## Calculated density of states near the Fermi level and formation energy for crystals of space group R3 that contain tin

Using GPAW 26.7.0 with PBE, we obtained the density of states near the Fermi level and formation energy of 13 crystals of space group R3 that contain tin, listed in the table below. The mean atomic mass listed here is derived from the formula rather than calculated.

```
crystal,DOS within 0.2 eV of the Fermi level (states/eV per atom),formation energy (eV/atom),mean atomic mass (u)
Cu2GeSnO6,0.6,-1.05,41.4
Pd4SiSn3,0.4,-0.36,101.2
Fe4Si3Sn,0.8,-0.20,53.3
MnSnTe3,0.5,-0.14,111.3
ZnCuSn2O6,0.4,-1.28,46.2
Ni3RuSn4,0.5,-0.07,94.0
Mn2CoSnO6,0.4,-1.34,38.4
CoNi3Sn4,0.6,-0.01,88.7
SiGe4Sn3,0.4,0.18,84.3
AgAu3Sn4,0.5,-0.10,146.7
MnSnS3,0.3,-0.44,54.0
Co3NiSn4,0.5,0.04,88.8
MnSnSe3,0.4,-0.37,82.1
```

The table shows a tendency for the formation energy to rise along with the mean atomic mass. MnSnTe3 and SiGe4Sn3 go against this tendency. MnSnTe3 has the higher mean atomic mass (111.3 u against 84.3 u), yet its formation energy, -0.14 eV/atom, is lower than that of SiGe4Sn3, 0.18 eV/atom. The 3 crystals that contain oxygen have a mean formation energy of -1.22 eV/atom, the others one of -0.15 eV/atom.